**Computed values: minimum optical phonon frequency and formation energy of crystals of three elements**

The table covers 7 crystals of three elements. Its columns give the minimum optical phonon frequency and formation energy, computed with PBE+D3(BJ) in GPAW 26.7.0.

```
crystal	min. optical phonon at Γ (cm⁻¹)	formation energy (eV/atom)
Cs3HI2 (P4/mmm)	-53	-1.1740
ZnHgI4 (P-4m2)	14	-0.7208
CdPbI4 (P2/m)	33	-0.8991
Zn2PI (P3m1)	44	-0.3473
Zn2PBr (P3m1)	46	-0.4067
CaCdBr4 (C2/m)	49	-1.6808
Pt4SeS7 (P3m1)	116	-0.4479
```

Of all the crystals here, Zn2PI has the highest formation energy: -0.3473 eV/atom. At the other end sits CaCdBr4, with -1.6808 eV/atom. These crystals show no clear relation between formation energy and minimum optical phonon frequency.

Look for negative frequencies first. Each one is an imaginary frequency, and even one is enough to show that the structure is unstable in this form.